Computed elastic constant C12, formation energy, elastic constant C33 and elastic constant C11 of crystals that contain nitrogen

We run MACE with MACE-MPA-0 on 14 crystals that contain nitrogen and report their calculated elastic constant C12, formation energy, elastic constant C33 and elastic constant C11 in the table.

| crystal | structure | C12 (GPa) | formation energy (eV/atom) | C33 (GPa) | C11 (GPa) |
|---|---|---|---|---|---|
| TaNb4N5 | P-6m2 | 278 | -1.0889 | 799.03 | 660.6 |
| Zr2HfTaN4 | P4mm | 264 | -1.5550 | 429.20 | 436.1 |
| NbAlN | P31m | 206 | -0.6479 | 285.45 | 348.6 |
| HfWN2 | P-3m1 | 156 | -0.7162 | 475.73 | 355.9 |
| Hf2V2N3 | R3m | 153 | -1.2516 | 346.04 | 390.4 |
| Zr3HfN4 | I4/mmm | 140 | -1.7631 | 496.74 | 493.4 |
| ZrMoN | P3m1 | 115 | -0.6988 | 261.66 | 259.5 |
| Lu2PN | P4/mmm | 110 | -1.4103 | 278.99 | 243.3 |
| ScAl2InN4 | P3m1 | 110 | -1.0588 | 272.42 | 248.3 |
| ScNi4N5 | P4/mmm | 108 | 0.3164 | 207.19 | 117.4 |
| YSc2InN4 | I4/mmm | 99 | -1.2820 | 340.86 | 341.0 |
| ZrMoSiN | R3m | 92 | -0.5617 | 80.58 | 194.0 |
| Al2In4PN5 | P3m1 | 80 | -0.2860 | 203.95 | 172.3 |
| AlGa2AsN2 | P3m1 | 63 | -0.4855 | 183.61 | 149.3 |

Of all entries, ScNi4N5 has the highest formation energy, at 0.3164 eV/atom, and Zr3HfN4 has the lowest, at -1.7631 eV/atom. Crystals with a higher formation energy mostly have a lower elastic constant C33. HfWN2 and Lu2PN run against this tendency: HfWN2 has the higher formation energy of the two (-0.7162 eV/atom against -1.4103 eV/atom), yet its elastic constant C33, 475.73 GPa, is higher than that of Lu2PN, 278.99 GPa.